Results for crystals that contain aluminium: density of states near the Fermi level and Fermi velocity

We calculated the density of states near the Fermi level and Fermi velocity of 12 crystals that contain aluminium with RPBE, using Elk, and collect the results here. Before these calculations, all structures had been relaxed with PBE. The mean atomic mass is included for reference and follows from the formula, not from any calculation.

```
crystal  structure  DOS within 0.2 eV of the Fermi level (states/eV per atom)  mean Fermi velocity (×10⁵ m/s)  mean atomic mass (u)
AlP        WC type                                                        0.3                          11.289                 28.98
AlNi     CsCl type                                                        0.4                           6.826                 42.84
NbAlC2        R-3m                                                        0.2                           6.767                 35.98
AlP      rock salt                                                        0.3                           6.411                 28.98
TaAl          R-3m                                                        0.6                           4.748                103.97
NbAl          R-3m                                                        0.7                           4.718                 59.94
Al2NiRh     P4/mmm                                                        0.4                           4.632                 53.89
ZrAl          R-3m                                                        0.9                           4.039                 59.10
NbAlCo2     P4/mmm                                                        0.7                           3.830                 59.44
AlFe     CsCl type                                                        1.1                           3.056                 41.41
TiAl          R-3m                                                        1.1                           2.782                 37.42
MnAl     CsCl type                                                        1.0                           2.612                 40.96
```

The Fermi velocity and the density of states near the Fermi level tend to move in opposite directions, so a higher Fermi velocity usually comes with a lower density of states near the Fermi level. The trend does not hold for AlNi and AlP (rock salt). With 6.826 ×10⁵ m/s against 6.411 ×10⁵ m/s, AlNi has the higher Fermi velocity, and still its density of states near the Fermi level, at 0.4 states/eV per atom, is higher than that of AlP (rock salt), at 0.3 states/eV per atom.